Below are the density of states near the Fermi level, band gap, density and volume per atom of 11 crystals that contain oxygen. All values were calculated with PBE in VASP 6.6.1.

```
crystal             DOS within 0.2 eV of the Fermi level (states/eV per atom)  band gap (eV)  density (g/cm³)  volume per atom (Å³)
Au2SnPbO4 (P-3m1)                                                         0.4          0.000             9.20                  17.7
BaCd3O4 (Pm-3m)                                                           0.1          0.000             6.95                  16.1
Sr2TlAgO4 (P4/mmm)                                                        0.0          0.000             5.85                  19.6
KLaNb2O6 (P4/mmm)                                                         0.3          0.000             5.73                  13.3
Ti2O (CdI2 type)                                                          0.4          0.000             5.02                  12.3
TiCdSO2 (P4/mmm)                                                          0.1          0.000             4.94                  15.1
LaTiSO6 (P312)                                                            0.4          0.000             4.66                  12.5
TiCrO4 (Cmmm)                                                             0.3          0.000             4.44                  10.2
Ca2NbMnO6 (P4/mmm)                                                        0.2          0.000             4.42                  12.2
MgCuO2 (Cm)                                                               0.7          0.000             4.14                  12.0
MnBO3 (R-3c)                                                              0.3          0.000             4.10                   9.2
```

The density ranges from 4.10 g/cm³ for MnBO3 to 9.20 g/cm³ for Au2SnPbO4. The volume per atom and the density tend to rise together: a larger volume per atom usually goes with a higher density. Compared with Au2SnPbO4, Sr2TlAgO4 has a larger volume per atom (19.6 Å³ against 17.7 Å³) but a lower density (5.85 g/cm³ against 9.20 g/cm³), which runs against the trend. The density of a crystal follows from two quantities: the mean atomic mass and the volume per atom. Dividing the first, in u, by the second, in Å³, and multiplying by 1.6605 gives g/cm³.

Compared with measurements, band gaps from PBE are usually too small.